Mean nearest-neighbour distance and layer spacing of sheets that contain tellurium

We ran rev-vdW-DF2 calculations in VASP for 9 sheets that contain tellurium. The table shows the resulting mean nearest-neighbour distance and layer spacing.

| crystal | form | mean nearest-neighbour distance (Å) | layer spacing (Å) |
|---|---|---|---|
| WTeSe | 3 layers | 2.6158 | 6.81 |
| CdSnTeSe | 4 layers | 2.7841 | 8.13 |
| Ga2TeSe | parallel, Te over Ga | 2.5218 | 8.24 |
| CrCuTe2 | 2 layers | 2.6318 | 6.07 |
| CoTe2 | parallel, Te over Te | 2.5328 | 6.01 |
| HgPbTe2 | turned 180°, Te over Te | 2.9110 | 9.34 |
| CdSiTe2Se | 2 layers | 2.7794 | 10.28 |
| GaInTeSe | 2 layers | 2.6129 | 5.19 |
| PbSb2Te4 | parallel, Te over Sb | 3.0986 | 14.35 |

Crystals with a larger mean nearest-neighbour distance mostly have a larger layer spacing as well. CrCuTe2 and Ga2TeSe break the trend. With 2.6318 Å, the mean nearest-neighbour distance of CrCuTe2 is larger than the 2.5218 Å of Ga2TeSe. The layer spacing of CrCuTe2 is smaller, though: 6.07 Å against 8.24 Å. PbSb2Te4 has the largest mean nearest-neighbour distance, at 3.0986 Å. Ga2TeSe has the smallest mean nearest-neighbour distance, at 2.5218 Å.